Crystals that contain oxygen: maximum atomic spin moment and band gap on the k-point mesh

Listed below are 13 crystals that contain oxygen with their maximum atomic spin moment and band gap on the k-point mesh, as obtained from r2SCAN calculations in VASP. The crystal structures were relaxed beforehand with PBE+U. A gap below 0.1 eV counts as zero. Unlike the other quantities, the mean atomic mass requires no calculation beyond the formula.

| crystal | structure | mean atomic mass (u) | max. spin moment of an atom (μB) | gap on the k-point mesh (eV) |
|---|---|---|---|---|
| Ti4Ni2O9F2 | C2/m | 28.9 | 1.69 | 1.7 |
| Ba3MnSb2O9 | C2/c | 57.0 | 4.51 | 1.4 |
| Li4CoRuO6 | C2 | 23.6 | 2.00 | 1.2 |
| CrGeO3 | P-1 | 34.5 | 3.64 | 1.1 |
| Ca2MnP2O9 | C2/c | 24.4 | 2.85 | 0.8 |
| NaMn4AgO8 | Pc | 34.2 | 3.76 | 0.5 |
| Li5Ni5Sn2O12 | C2 | 31.6 | 1.64 | 0.2 |
| Li5V4FeO10 | R-3m | 22.7 | 4.11 | 0.0 |
| Ba2Sc2NiO6 | I4mm | 47.2 | 1.65 | 0.0 |
| Ta2CoPb3O9 | Cmm2 | 79.1 | 2.65 | 0.0 |
| MnCrAgO4 | Cmcm | 39.8 | 4.43 | 0.0 |
| CdCo7O8 | Cm | 40.8 | 2.57 | 0.0 |
| La2V3Tl2O10 | I4/mmm | 58.8 | 0.99 | 0.0 |

Between maximum atomic spin moment and band gap on the k-point mesh there is no evident correlation here. Averaged over the 4 crystals that contain manganese, the maximum atomic spin moment is 3.89 μB. Over the others it is 2.33 μB.

La2V3Tl2O10 has the smallest maximum atomic spin moment in the table, at 0.99 μB. The largest maximum atomic spin moment, 4.51 μB, is found for Ba3MnSb2O9. Although Ba3MnSb2O9 and MnCrAgO4 are close in maximum atomic spin moment, at 4.51 μB and 4.43 μB, they differ clearly in band gap on the k-point mesh, at 1.4 eV and 0.0 eV.